We calculated the formation energy, maximum zone-centre phonon frequency without LO shift and elastic constant C44 of 10 crystals of three elements with SevenNet-l3i5+D3(BJ) in SevenNet, and the table collects the results. Unlike the other columns, the mean atomic mass comes directly from the formula, not from the calculations.

| crystal | structure | mean atomic mass (u) | formation energy (eV/atom) | max. phonon at Γ, no LO shift (cm⁻¹) | C44 (GPa) |
|---|---|---|---|---|---|
| ZnGeN2 | R3m | 41.51 | -0.144 | 769.7 | 66.19 |
| Zn3HgTe4 | P3m1 | 113.39 | -0.305 | 181.5 | 12.78 |
| GaInSe2 | P6_3mc | 85.62 | -0.494 | 257.8 | 6.88 |
| Al2AsP | R3m | 39.96 | -0.517 | 421.0 | 30.49 |
| GaNO4 | I-4 | 24.62 | -0.621 | 875.5 | 26.02 |
| Na3AsSe3 | R3c | 54.40 | -0.832 | 225.5 | 10.84 |
| Sn2I3Br | P3m1 | 116.34 | -0.856 | 145.0 | 3.70 |
| Pb2I3Br | P3m1 | 145.83 | -0.969 | 120.6 | 4.62 |
| ScPdP | half-Heusler | 60.78 | -0.976 | 221.6 | 12.87 |
| YAlN2 | P-6m2 | 35.98 | -1.139 | 650.2 | 94.11 |

- Among these crystals, Sn2I3Br has the lowest elastic constant C44, 3.70 GPa, while that of YAlN2 is highest, 94.11 GPa.
- Crystals with a higher elastic constant C44 mostly have a lower mean atomic mass.
- ZnGeN2 and GaNO4 go against this tendency: ZnGeN2 has the higher elastic constant C44 (66.19 GPa against 26.02 GPa), yet its mean atomic mass, 41.51 u, is higher than that of GaNO4, 24.62 u.